Below are calculated elastic constant C33 and shear modulus for 8 crystals of space group P4/mmm. The method throughout is PBE+D3(BJ), and the code is CP2K.

<table>
<tr><th>crystal</th><th>C33 (GPa)</th><th>shear modulus (GPa)</th></tr>
<tr><td>SrCaF4</td><td>138.8</td><td>34.3</td></tr>
<tr><td>SrGe2PbO6</td><td>263.6</td><td>113.1</td></tr>
<tr><td>CsRbCl2</td><td>40.0</td><td>10.8</td></tr>
<tr><td>RbGeIBr2</td><td>54.0</td><td>13.3</td></tr>
<tr><td>RbSnIBr2</td><td>46.6</td><td>8.8</td></tr>
<tr><td>CsRbI2</td><td>26.7</td><td>7.9</td></tr>
<tr><td>SrCaGe2O6</td><td>291.2</td><td>118.7</td></tr>
<tr><td>RbSrIBr2</td><td>39.2</td><td>8.0</td></tr>
</table>

If you sort by shear modulus, you will see the elastic constant C33 climb along with it for most of the crystals, though not for every one. For CsRbCl2 and RbSnIBr2 the rule breaks down. The shear modulus is 10.8 GPa for CsRbCl2 and 8.8 GPa for RbSnIBr2, while the elastic constant C33 is 40.0 GPa for CsRbCl2 and 46.6 GPa for RbSnIBr2, so the elastic constant C33 of CsRbCl2 is lower. Of all the entries, SrCaGe2O6 has the highest elastic constant C33, at 291.2 GPa, and CsRbI2 has the lowest, at 26.7 GPa.